# Comparing band gaps across crystals that contain tin

We calculated the band gaps of 9 crystals that contain tin with mBJ. The calculations were run in VASP. The results are in the table. Before these calculations, the structures had been relaxed with a different method, PBE. Unlike the other columns, the mean atomic mass is not calculated. It is taken from the formula.

```
crystal,structure,band gap (eV),mean atomic mass (u)
Zr2HfSnO8,Amm2,4.102,50.6
SnS2O6,Pa-3,3.897,31.0
SiSn3O8,C2/m,2.600,42.7
SnO2,Pbcn,2.468,50.2
SrSn2PbO6,Pmm2,2.278,62.8
Zn2SnO4,spinel,2.114,44.8
SnS2,Fd-3m,2.003,60.9
SnC,zinc blende,1.128,65.4
V2Co2SiSn,P-4m2,0.739,61.1
```

In the table, the band gap ranges from 0.739 eV for V2Co2SiSn to 4.102 eV for Zr2HfSnO8. So Zr2HfSnO8 has the largest band gap and V2Co2SiSn the smallest band gap. There is a trend in the table. Crystals with a larger band gap tend to have a lower mean atomic mass. The trend does not hold for Zr2HfSnO8 and SiSn3O8. Zr2HfSnO8 has a band gap of 4.102 eV and SiSn3O8 one of 2.600 eV. Still, the mean atomic mass of Zr2HfSnO8 is higher: 50.6 u against 42.7 u. Taking only the 6 crystals that contain oxygen, the mean band gap is 2.910 eV. Taking all the others, it is 1.290 eV.